For 18 crystals that contain scandium, the table gives the effective electron mass, density and formation energy as we calculate them with r2SCAN, using the unnamed code.

| crystal | electron mass (mₑ) | density (g/cm³) | formation energy (eV/atom) |
|---|---|---|---|
| ScGa2InS6 (P-3m1) | 0.125 | 3.90 | -1.01 |
| Sc3In2N5 (Immm) | 0.343 | 6.07 | -1.26 |
| YSc2InN4 (I-4m2) | 0.342 | 5.78 | -1.51 |
| ScInS2 (P6_3/mmc) | 0.414 | 4.13 | -1.54 |
| YSc3InN5 (I4mm) | 0.278 | 5.49 | -1.63 |
| Sc6AsN5 (P31m) | 1.043 | 3.63 | -1.79 |
| YSc4AlN6 (C2/m) | 0.295 | 4.57 | -1.91 |
| ScPb2SbO6 (Amm2) | 0.517 | 8.30 | -1.99 |
| ScAgO2 (R-3m) | 0.596 | 5.57 | -2.51 |
| ScAl2BiO6 (R32) | 0.494 | 6.61 | -2.82 |
| YSc2InO6 (R3) | 0.571 | 5.13 | -3.31 |
| Sc3InO6 (R3) | 0.613 | 4.80 | -3.32 |
| Sc2TaNbO8 (C2) | 2.349 | 6.20 | -3.39 |
| LaScAl2O6 (I-42m) | 1.310 | 5.45 | -3.48 |
| YSc2AlO6 (P-6m2) | 0.625 | 4.08 | -3.49 |
| YScAl2O6 (R32) | 4.754 | 4.82 | -3.54 |
| Y7ScO12 (Pm) | 0.793 | 5.65 | -3.75 |
| Y2ScInF12 (I-42m) | 0.917 | 3.11 | -3.93 |

The formation energy tends to fall as the effective electron mass rises: where the effective electron mass is larger, the formation energy is mostly lower. The tendency does not hold for Sc6AsN5 and YSc2InO6. Although Sc6AsN5 has the larger effective electron mass of the two, 1.043 mₑ against 0.571 mₑ, its formation energy of -1.79 eV/atom is higher than the -3.31 eV/atom of YSc2InO6. A second exception involves Sc2TaNbO8 and Y7ScO12: Sc2TaNbO8 has the larger effective electron mass (2.349 mₑ against 0.793 mₑ), yet its formation energy is higher than that of Y7ScO12 (-3.39 eV/atom against -3.75 eV/atom). For the remaining crystals the mean formation energy is -1.82 eV/atom, while for the 10 that contain oxygen it is -3.16 eV/atom.